Calculated formation energy and lattice parameter a for crystals of space group P6/mmm that contain palladium

For 8 crystals of space group P6/mmm that contain palladium we calculated formation energy and lattice parameter a with PBEsol, using Quantum ESPRESSO 7.5, and collected the results in the table.

```
crystal	formation energy (eV/atom)	a (Å)
SrPd5	-0.3341	5.356
LaAl3Pd2	-0.8434	5.463
NaYPd10	-0.2125	5.220
LaPd5	-0.5430	5.301
La2Zn3Pd4Ge3	-0.6457	5.389
NaLaPd10	-0.2388	5.286
CaHfPd10	-0.2741	5.141
Li2Pd	-0.3339	4.180
```

No crystal here exceeds the lattice parameter a of LaAl3Pd2, which is 5.463 Å, and none falls below that of Li2Pd, which is 4.180 Å. There is a tendency for the formation energy to be lower in crystals whose lattice parameter a is larger.

The tendency does not hold for NaYPd10 and Li2Pd. The lattice parameter a of NaYPd10 is larger, at 5.220 Å against 4.180 Å, but its formation energy is higher: -0.2125 eV/atom against -0.3339 eV/atom. A close match in lattice parameter a does not mean a close formation energy: SrPd5 (5.356 Å, -0.3341 eV/atom) and La2Zn3Pd4Ge3 (5.389 Å, -0.6457 eV/atom) show this.